Summary of density, shear modulus, transverse speed of sound and elastic constant C13 for crystals of space group P4/mmm that contain sulfur

For 9 crystals of space group P4/mmm that contain sulfur we calculated the density, shear modulus, transverse speed of sound and elastic constant C13 with r2SCAN, running the unnamed code, and the results are summarised below. Calculations of this kind do not show whether all of these crystals can be made, and some exist only on paper.

```
crystal,density (g/cm³),shear modulus (GPa),transverse speed of sound (km/s),C13 (GPa)
TiSF2,2.8,56,4.467,25
ZrSF2,3.2,44,3.725,14
Ge2SeS,5.1,51,3.178,8
SnSF2,3.8,38,3.166,3
HfSF2,5.0,49,3.121,14
LaSc2S4Cl,2.8,18,2.485,36
GaInS2,5.1,29,2.385,41
LaSc2S4Br,3.1,17,2.339,34
LaSc2S4I,3.3,16,2.212,32
```

The highest shear modulus belongs to TiSF2 (56 GPa), the lowest shear modulus to LaSc2S4I (16 GPa). In most cases a crystal with a higher transverse speed of sound also has a higher shear modulus. One exception is ZrSF2, whose transverse speed of sound of 3.725 km/s is higher than the 3.178 km/s of Ge2SeS, whilst its shear modulus, 44 GPa, is lower than 51 GPa. Splitting the table, the 3 crystals that contain lanthanum give a mean shear modulus of 17 GPa, the remainder 44 GPa. Down the group the shear modulus goes up and down: TiSF2 56 GPa, ZrSF2 44 GPa, HfSF2 49 GPa.